## Crystals that contain hafnium: density and volume per atom

For 12 crystals that contain hafnium, the density and volume per atom given here were computed at the SevenNet-0 level using SevenNet. Of the quantities listed, the mean atomic mass is the one determined by the formula and not by the calculations. Not every crystal considered here is necessarily one that can be made, and calculations of this kind do not settle the question. Some exist only on paper.

| crystal | structure | density (g/cm³) | mean atomic mass (u) | volume per atom (Å³) |
|---|---|---|---|---|
| ZrHfSi4 | C2/m | 6.35 | 64 | 16.65 |
| Zr2HfTiO8 | C222 | 5.32 | 45 | 13.96 |
| BaHf2SnO6 | Pmm2 | 7.97 | 71 | 14.76 |
| Hf3NbO8 | Pmm2 | 9.33 | 63 | 11.22 |
| Ba2HfRuO6 | P4/mmm | 7.61 | 65 | 14.19 |
| HfTa2Nb2N5 | I4mm | 11.87 | 80 | 11.14 |
| HfSi2O6 | C222 | 3.52 | 37 | 17.32 |
| Na6Li2HfO6 | P1 | 3.78 | 28 | 12.50 |
| HfNbFe4 | F-43m | 9.92 | 82 | 13.81 |
| HfSnO4 | P4/mmm | 8.90 | 60 | 11.23 |
| Hf2NbWC4 | C2/m | 12.12 | 85 | 11.67 |
| HfNi2 | cubic Laves | 11.90 | 99 | 13.76 |

The densities and mean atomic masses broadly follow each other: where the density is higher, the mean atomic mass is mostly higher too. A case that does not fit is the comparison of Hf3NbO8 (density 9.33 g/cm³, mean atomic mass 63 u) with BaHf2SnO6 (density 7.97 g/cm³, mean atomic mass 71 u), where the higher density is accompanied by a lower mean atomic mass. Although the atoms of BaHf2SnO6 are heavier, BaHf2SnO6 is the less dense of the two because they take up more room, with a volume per atom of 14.76 Å³ against 11.22 Å³ for Hf3NbO8. Density is the mean atomic mass divided by the volume per atom, so the larger volume accounts for the difference. Among the crystals listed, Hf2NbWC4 has the highest density, at 12.12 g/cm³, while HfSi2O6 has the lowest, at 3.52 g/cm³.